### Crystals that contain gallium and their minimum direct gaps

The minimum direct gaps shown here for 13 crystals that contain gallium were not measured but calculated, with PBE0 as implemented in PySCF. The crystal structures had been relaxed beforehand with PBEsol. Values of the mean atomic mass were taken from the chemical formula and did not come from the calculations.

```
crystal      structure  minimum direct gap (eV)  mean atomic mass (u)
ScAl2GaN4        P-42m                    5.483                    28
ScAl2GaN4         P3m1                    5.022                    28
GaN          rock salt                    4.751                    42
ScAlGaN3          P3m1                    4.021                    31
GaAlP2           P-4m2                    3.113                    40
Al2GaAsP2         P3m1                    3.060                    43
AlGa2InP4         P3m1                    2.392                    51
GaInN2           P-4m2                    1.991                    53
Al3GaSb2As2       Amm2                    1.835                    68
GaCuTe2          I-42d                    1.735                    97
Ga2SbP           P-4m2                    1.452                    73
GaSb          wurtzite                    1.327                    96
Ga2PN            P-4m2                    1.025                    46
```

On the whole, the minimum direct gap decreased as the mean atomic mass increased, so that crystals with a higher mean atomic mass mostly had a smaller minimum direct gap. An exception to this tendency was Al3GaSb2As2: its mean atomic mass was higher than that of Ga2PN (68 u against 46 u), yet its minimum direct gap was larger (1.835 eV against 1.025 eV).

Separating the 3 crystals that contain scandium from the others gave a mean minimum direct gap of 4.842 eV for the former and 2.268 eV for the latter. Of the crystals in the table, ScAl2GaN4 (P-42m) had the largest minimum direct gap, at 5.483 eV, and Ga2PN the smallest, at 1.025 eV.